We ran revTPSS calculations in VASP for 6 crystals of space group Amm2 that contain phosphorus, and the table shows the resulting lattice parameter b, band gap and lattice parameter a.

\begin{tabular}{lrrr}
\hline
crystal & b (Å) & band gap (eV) & a (Å) \\
\hline
In4AsP3 & 8.4437 & 0.4 & 4.2230 \\
Al2In2AsP3 & 8.0953 & 1.4 & 4.0643 \\
Al4AsP3 & 7.8237 & 1.3 & 3.9132 \\
B4BiP3 & 6.7698 & 0.0 & 3.3530 \\
B4SbP3 & 6.6767 & 0.2 & 3.3244 \\
B4AsP3 & 6.4979 & 1.0 & 3.2480 \\
\hline
\end{tabular}

In this set, lattice parameter b and lattice parameter a put the crystals in identical order from top to bottom. Averaged over the 3 crystals that contain boron, the lattice parameter a is 3.3085 Å. For the remaining crystals it is 4.0668 Å.